## Computed effective hole mass, electron affinity, minimum direct gap and effective electron mass of sheets that contain tellurium

The table below lists the effective hole mass, electron affinity, minimum direct gap and effective electron mass of 10 sheets that contain tellurium, calculated with r2SCAN+rVV10 in VASP.

| crystal | form | hole mass (mₑ) | electron affinity (eV) | minimum direct gap (eV) | electron mass (mₑ) |
|---|---|---|---|---|---|
| Sb4Te3Se3 | 2 layers | 0.218 | 4.74 | 0.4 | 0.132 |
| ScInTe3 | 2 layers | 0.237 | 4.61 | 0.9 | 0.317 |
| Bi2Te3 | 3 layers | 0.446 | 4.44 | 0.8 | 0.096 |
| GeSnSb4Te8 | single layer | 0.377 | 4.19 | 0.8 | 0.096 |
| SnSb2Te4 | single layer | 0.162 | 4.18 | 0.8 | 0.111 |
| MoTe4Br | single layer | 0.650 | 4.05 | 1.3 | 0.464 |
| InTe | 2 layers | 2.002 | 4.00 | 1.5 | 0.315 |
| MoTe2 | single layer | 0.626 | 3.91 | 1.2 | 0.516 |
| WMoTe4 | single layer | 0.496 | 3.81 | 1.2 | 0.399 |
| WTe2 | 2 layers | 0.385 | 3.73 | 1.1 | 0.300 |

Of all entries, Sb4Te3Se3 had the largest electron affinity (4.74 eV) and WTe2 the smallest (3.73 eV). Crystals with a larger electron affinity generally had a smaller minimum direct gap. Against the tendency, MoTe4Br shows a larger electron affinity than WTe2 (4.05 eV vs. 3.73 eV), while its minimum direct gap is larger (1.3 eV vs. 1.1 eV). The mean electron affinity was 3.92 eV among the 3 crystals that contain molybdenum and 4.27 eV among the rest.